This table gives calculated surface energy and work function for 15 films that contain tungsten. The method is PBE, and the program is GPAW 26.7.0.

| crystal | crystal structure | film | surface energy (J/m²) | work function (eV) |
|---|---|---|---|---|
| WSiN2(11-20) | P3m1 | 5.8 Å | 1.891 | 4.750 |
| WMoN2(100) | Pnnm | 9.9 Å | 1.896 | 4.416 |
| WMo2Si6(001) | C222 | 19.9 Å | 1.924 | 4.185 |
| HfWO4(001) | P2_1 | 5.2 Å | 2.010 | 2.510 |
| W2MoN3(10-10) | P-62m | 4.3 Å | 2.135 | 4.470 |
| W2MoSi6(010) | Fmmm | 15.7 Å | 2.430 | 4.504 |
| ZrWC(11-20) | P3m1 | 4.7 Å | 2.561 | 3.332 |
| Ni4W(001) | I4/m | 3.6 Å | 2.651 | 4.975 |
| Ta2W(110) | P4/mmm | 6.9 Å | 2.740 | 4.739 |
| NbWMo2(010) | Cmm2 | 9.1 Å | 2.789 | 4.550 |
| WMo2(11-20) | P-3m1 | 11.2 Å | 2.946 | 4.589 |
| W5Mo(010) | Cmmm | 13.5 Å | 3.262 | 4.849 |
| WMoC(001) | P2_1/c | 6.1 Å | 3.264 | 4.277 |
| TaW2(10-10) | CdI2 type | 3.9 Å | 3.275 | 4.359 |
| CrW4(0001) | R-3m | 9.0 Å | 3.735 | 4.153 |

The surface energy ranges from 1.891 J/m² for WSiN2(11-20) to 3.735 J/m² for CrW4(0001). No clear connection between the surface energy and the work function appears among these crystals. The 3 crystals that contain nitrogen have a mean surface energy of 1.974 J/m², the others one of 2.799 J/m².